# Computed Poisson's ratio, formation energy, bulk modulus and Young's modulus for crystals that contain oxygen

The table covers 13 crystals that contain oxygen. Each row gives the Poisson's ratio, formation energy, bulk modulus and Young's modulus as calculated with SevenNet-l3i5+D3(BJ) in SevenNet 0.13.0.

```
crystal,structure,Poisson's ratio,formation energy (eV/atom),bulk modulus (GPa),Young's modulus (GPa)
SiO2,P3_221,0.095,-2.8229,37.5,91.2
Bi3SbBr4O4,I4mm,0.254,-1.3021,37.4,55.2
BiSbBr2O2,Imma,0.259,-1.2800,36.9,53.3
Mg3Ti2ZnSi2O12,P1,0.275,-2.7409,99.6,134.8
YAl2InO6,Imm2,0.282,-2.8411,190.7,249.3
Sr3TaAl3Si2O14,P321,0.286,-3.1253,103.5,133.0
ZnCdGe2O6,R3,0.296,-1.4726,184.4,225.2
MgSn2PbO4,I4mm,0.299,-1.5255,32.8,39.4
YAlO3,Imma,0.300,-3.4020,194.3,233.4
GdYSc2O6,Pmn2_1,0.300,-3.6235,164.6,197.2
Li4TaNb3O12,R3,0.302,-2.5731,111.5,132.2
Y2ScInO6,R3,0.319,-3.1079,148.6,161.0
Ag2C2SN2O,Pm,0.334,0.0079,15.9,15.8
```

- There is a tendency for the bulk modulus to be higher where the Young's modulus is higher.
- An exception to this is Mg3Ti2ZnSi2O12 compared with Li4TaNb3O12. Its Young's modulus is higher (134.8 GPa against 132.2 GPa), and still its bulk modulus (99.6 GPa) is lower than that of Li4TaNb3O12 (111.5 GPa).
- Averaged over the 4 entries that contain yttrium, the Young's modulus is 210.2 GPa. The remaining crystals average 97.8 GPa.
- Ag2C2SN2O sits at the low end with a Young's modulus of 15.8 GPa, and YAl2InO6 at the high end with 249.3 GPa.